For this table we took 10 crystals that contain phosphorus and ran TPSS calculations in VASP to get their minimum direct gap and effective hole mass. The geometries came from an earlier relaxation with r2SCAN. Mean atomic mass was taken straight from the formula rather than from the calculations.

```
crystal,structure,minimum direct gap (eV),hole mass (mₑ),mean atomic mass (u)
Li14P2N6O3,P-3,4.1,2.35,12
MgSiP2O8,Amm2,3.9,2.40,20
HfP2S6,Fdd2,2.5,1.63,48
TaNb2PO10,Pm,1.7,1.91,40
Al3GaP4,Cc,1.7,0.32,34
AlGa5As2P4,Cm,1.5,0.21,54
Y2MgP2Br2,R3m,1.4,1.70,61
Sc3Al3Ga2P8,Cmm2,1.0,1.47,38
Ga5As4P,R3m,0.8,0.12,68
Y2CdP2Br2,R3m,0.6,1.60,73
```

Looking down the effective hole mass column, MgSiP2O8 came out on top with 2.40 mₑ, while Ga5As4P was at the other end with 0.12 mₑ. There was a rough trend: a larger minimum direct gap tended to come with a larger effective hole mass. One exception was AlGa5As2P4 against Y2CdP2Br2. AlGa5As2P4 had the larger minimum direct gap (1.5 eV against 0.6 eV), yet its effective hole mass was smaller, 0.21 mₑ against 1.60 mₑ. Among the 4 crystals that contain gallium, the average effective hole mass was 0.53 mₑ, against 1.93 mₑ among all the others. We should keep in mind that calculations of this kind do not settle whether all of these crystals can be made. Some are known only on paper.